We calculated the shear modulus, band gap and bulk modulus of 16 crystals that contain carbon with GFN1-xTB, using tblite, and collected the results in this table. The mean atomic mass isn't a calculated result. It follows directly from the formula.

```
crystal            shear modulus (GPa)  band gap (eV)  mean atomic mass (u)  bulk modulus (GPa)
Ge5PbC2 (P3m1)                   15.31           0.00                  74.3               56.83
TaSi3Ge3C (P3m1)                 35.84           0.00                  61.9               90.82
Ge5PbC6 (P3m1)                   95.38           1.85                  53.5              151.40
Si5Ge3SnC3 (Pm)                  46.41           0.00                  42.8              104.27
Si3PbC4 (Amm2)                  107.19           1.59                  42.4              176.47
Si3Ge2PbC6 (P31m)               107.13           2.23                  42.4              174.90
Si4SnC3 (P3m1)                   63.67           0.00                  33.4              136.71
Si9SnC2 (P3)                     53.03           0.69                  33.0              114.46
TaSi5C6 (Pm)                     99.61           0.00                  32.8              188.61
SiGe2C5 (I-42m)                 153.34           2.06                  29.2              230.03
Si4SnC5 (I-4)                   120.29           2.04                  29.1              193.37
Si8GeSnC10 (P1)                 126.02           1.93                  26.8              195.18
TiSi8SnC10 (Pm)                 110.41           0.71                  25.6              195.61
ZrSi5C6 (P31m)                   86.52           1.33                  25.3              185.79
TiSi3C4 (P-4m2)                  85.69           0.76                  22.5              184.81
TiSi4C5 (I-4m2)                  92.61           0.73                  22.0              188.48
```

Crystals with a larger band gap tend to have a higher shear modulus as well. Ge5PbC6 and TiSi8SnC10 go against the trend. With 1.85 eV against 0.71 eV, Ge5PbC6 has the larger band gap, yet its shear modulus of 95.38 GPa is lower than the 110.41 GPa of TiSi8SnC10.